For 18 point defects in crystals that contain silicon, the change in volume per atom and distance to the site's neighbours were calculated with SevenNet-0 using SevenNet. The results are tabulated below.

```
crystal,crystal structure,defect,change in volume (%),mean distance to neighbours (Å)
Ti3Ta2Si3,Ama2,"Al-doped, cell of 32 atoms",0.6,2.778
PdPtSi2,Pmc2_1,12.5% Zn,0.5,2.721
Si9Ge5,R3m,"Bi-doped, cell of 42 atoms",1.8,2.714
RuSi,P2_12_12_1,"Al-doped, +1.5% biaxial strain in the (001) plane, cell of 32 atoms",0.4,2.712
Pt2SiGe,Pmma,"Sn-doped, cell of 32 atoms",1.9,2.697
Ag2HgSiS4,I-42m,"Sb-doped, cell of 32 atoms",1.0,2.684
SiGeSn2,Pmm2,"12.5% As, +0.5% biaxial strain in the (001) plane",-1.5,2.653
Si3Ge4Pb,Amm2,"In-doped, cell of 32 atoms",-1.8,2.624
CoNi3Si4,Pm,"16.7% Al, +2% biaxial strain in the (100) plane",2.4,2.600
Si2Ge2Sn,R3m,8.33% Ga,-0.1,2.476
Si2Sn,I-4m2,"Al-doped, cell of 30 atoms",-1.1,2.469
Si6GeSn,P-42m,"As-doped, cell of 32 atoms",0.0,2.432
Co3NiSi8,I4/mmm,12.5% Ge,1.9,2.368
CoNi3Si8,Pm-3m,"Fe-doped, cell of 48 atoms",-0.3,2.320
TiSiC2,P3m1,"Ta-doped, cell of 32 atoms",0.6,2.051
SiGeO4,Cmmm,"F-doped, cell of 24 atoms",1.8,2.016
Si2PbC3,P6_3mc,"B-doped, cell of 36 atoms",0.8,2.012
SnSiO4,Cmmm,"N-doped, +0.8% biaxial strain in the (001) plane, cell of 24 atoms",0.6,1.754
```

The change in volume per atom and the distance to the site's neighbours did not follow each other in any clear way here. Of the crystals in the table, Al-doped Ti3Ta2Si3 had the largest distance to the site's neighbours (2.778 Å) and N-doped SnSiO4 the smallest distance to the site's neighbours (1.754 Å).